**Mean nearest-neighbour distance and band gap of crystals that contain silicon**

Here we look at 12 crystals that contain silicon. The table shows their mean nearest-neighbour distance and band gap. We calculated these values with PBEsol+U, using SIESTA 5.4.2. The average atomic mass is given for reference. It follows from the formula of each crystal.

```
crystal          mean atomic mass (u)  mean nearest-neighbour distance (Å)  band gap (eV)
Si2GeO6 (C222)                     25                                1.636            4.5
TiSi3O8 (R3m)                      22                                1.638            4.3
Si3SnO8 (R3m)                      28                                1.644            2.8
ZrSi2O6 (C222)                     27                                1.663            5.1
Si2N2O (Cmc2_1)                    20                                1.679            5.2
SiO2 (rutile)                      20                                1.774            5.1
SiGeO4 (P2_1/c)                    27                                1.796            2.5
TiSiO4 (P2_1/c)                    23                                1.808            1.7
SiGeO4 (Cmmm)                      27                                1.815            2.6
ZrSiO4 (P2_1/c)                    31                                1.827            2.5
SnSiO4 (P2_1/c)                    35                                1.829            1.6
HfSiO4 (Cmmm)                      45                                1.852            1.7
```

- Now compare the mean nearest-neighbour distance with the band gap. Crystals with a larger mean nearest-neighbour distance mostly have a smaller band gap. This is a tendency, not a strict rule.
- Take Si2N2O and Si2GeO6 as a counterexample. Their mean nearest-neighbour distance values are 1.679 Å and 1.636 Å. Their band gap values are 5.2 eV and 4.5 eV. So Si2N2O has the larger mean nearest-neighbour distance, but its band gap is larger.
- SiO2 and Si3SnO8 give a further exception. Look first at the mean nearest-neighbour distance. SiO2 has 1.774 Å, and Si3SnO8 has 1.644 Å. Now look at the band gap. SiO2 has 5.1 eV, and Si3SnO8 has 2.8 eV. So the band gap of SiO2 is larger, even though its mean nearest-neighbour distance is larger.
- A similar mean nearest-neighbour distance does not mean a similar band gap. Si2GeO6 has 1.636 Å and Si3SnO8 has 1.644 Å. Yet their band gap values are 4.5 eV and 2.8 eV.
- Which crystal has the largest mean nearest-neighbour distance? The answer is HfSiO4, with 1.852 Å. The smallest mean nearest-neighbour distance is found for Si2GeO6, with 1.636 Å.